Calculated longitudinal speed of sound, volume per atom and formation energy of crystals that contain oxygen

Below are the calculated longitudinal speed of sound, volume per atom and formation energy of 12 crystals that contain oxygen. All values come from MACE-MPA-0 calculations in MACE 0.3.16.

| crystal | longitudinal speed of sound (km/s) | volume per atom (Å³) | formation energy (eV/atom) |
|---|---|---|---|
| MgZnSnO4 (Imma) | 6.47 | 11.79 | -1.977 |
| BaSrZrRuO6 (Cm) | 5.80 | 14.01 | -2.517 |
| Ca2TiTaO6 (Fm-3m) | 7.21 | 12.44 | -3.118 |
| Ba2TaSnO6 (Fm-3m) | 4.90 | 15.38 | -2.694 |
| Zr2SnPb3O9 (Cm) | 4.76 | 15.00 | -2.248 |
| Na4PbO3 (Cc) | 3.28 | 18.05 | -1.377 |
| Ba2ZrTaO6 (Fm-3m) | 5.85 | 14.76 | -3.194 |
| Mg2ZrSiO6 (R3) | 7.78 | 10.32 | -2.982 |
| ZnGa2In2CdO8 (Pm) | 5.70 | 12.74 | -1.727 |
| Mg4ZrHfO8 (C2/m) | 6.99 | 12.11 | -3.117 |
| CaHfAl2O6 (P4/mmm) | 7.51 | 9.98 | -3.041 |
| Hf2TiSi3O12 (P2) | 4.93 | 16.04 | -3.168 |

- As a tendency, the longitudinal speed of sound is lower for the crystals with a larger volume per atom.
- Ca2TiTaO6 does not follow this tendency: its volume per atom is larger than that of MgZnSnO4 (12.44 Å³ compared with 11.79 Å³), yet its longitudinal speed of sound is higher (7.21 km/s compared with 6.47 km/s).
- Of the crystals listed, Mg2ZrSiO6 has the highest longitudinal speed of sound (7.78 km/s) and Na4PbO3 the lowest (3.28 km/s).
- Crystals that contain magnesium, 3 in this table, reach a mean longitudinal speed of sound of 7.08 km/s. The remaining crystals have a mean of 5.55 km/s.

These calculations do not show whether all of these crystals can be made, and some exist only on paper.